**Crystals that contain ruthenium, with calculated density of states near the Fermi level, mean nearest-neighbour distance and Fermi velocity**

Using SIESTA and vdW-DF-cx, the density of states near the Fermi level, mean nearest-neighbour distance and Fermi velocity were calculated for 10 crystals that contain ruthenium. The results are tabulated below. Unlike the other columns, the mean atomic mass is obtained from the formula rather than from the calculations.

```
crystal                DOS within 0.2 eV of the Fermi level (states/eV per atom)  mean atomic mass (u)  mean nearest-neighbour distance (Å)  mean Fermi velocity (×10⁵ m/s)
HfRu (CsCl type)                                                            0.23                 139.8                               2.7868                           7.148
AlRu (NiAs type)                                                            0.57                  64.0                               2.5648                           5.637
Al2CoRu (P4/mmm)                                                            0.60                  53.5                               2.5362                           4.026
PtRu (P4/nmm)                                                               0.87                 148.1                               2.6516                           5.351
RuMo (WC type)                                                              0.90                  98.5                               2.7188                           5.085
CoRuSi (half-Heusler)                                                       0.98                  62.7                               2.3700                           2.257
RuMo (R-3m)                                                                 1.03                  98.5                               2.7382                           5.554
FeRu (CsCl type)                                                            1.34                  78.5                               2.5376                           3.865
PtRu (P4/mmm)                                                               1.37                 148.1                               2.7089                           4.736
RuMo (CsCl type)                                                            2.19                  98.5                               2.6777                           3.273
```

Crystals with a higher mean atomic mass tend to have a larger mean nearest-neighbour distance as well, although the trend is not without exceptions. PtRu (P4/nmm) and RuMo (R-3m) run counter to this tendency. PtRu (P4/nmm) has the higher mean atomic mass of the two, 148.1 u against 98.5 u, but a smaller mean nearest-neighbour distance, 2.6516 Å against 2.7382 Å.